### Crystals that contain bromine: volume per atom and band gap

The table lists the volume per atom and band gap of 11 crystals that contain bromine, calculated with PBE in VASP 6.6.1.

| crystal | volume per atom (Å³) | band gap (eV) |
|---|---|---|
| CsBr (zinc blende) | 68.72 | 4.0 |
| Cs2SrBr4 (P4/mmm) | 51.30 | 2.8 |
| RbBr (P6/mmm) | 47.36 | 2.6 |
| RbBr (Immm) | 43.04 | 4.2 |
| Hg3PdBr3Cl2 (P4/mmm) | 33.96 | 0.0 |
| AgBr3 (I4/mmm) | 33.85 | 0.0 |
| LaBr3 (Cu3Au type) | 27.58 | 0.8 |
| TiBr2F (P6/mmm) | 27.14 | 0.0 |
| Si3Br (R-3m) | 24.62 | 0.9 |
| NbBr3 (Fm-3m) | 22.58 | 0.0 |
| ReBr2 (fluorite) | 20.89 | 0.0 |

The band gap mostly follows the volume per atom. A crystal whose volume per atom is larger usually also has a larger band gap. Compare Hg3PdBr3Cl2 and Si3Br: the volume per atom of Hg3PdBr3Cl2 is larger (33.96 Å³ against 24.62 Å³), while its band gap of 0.0 eV is smaller than the 0.9 eV of Si3Br.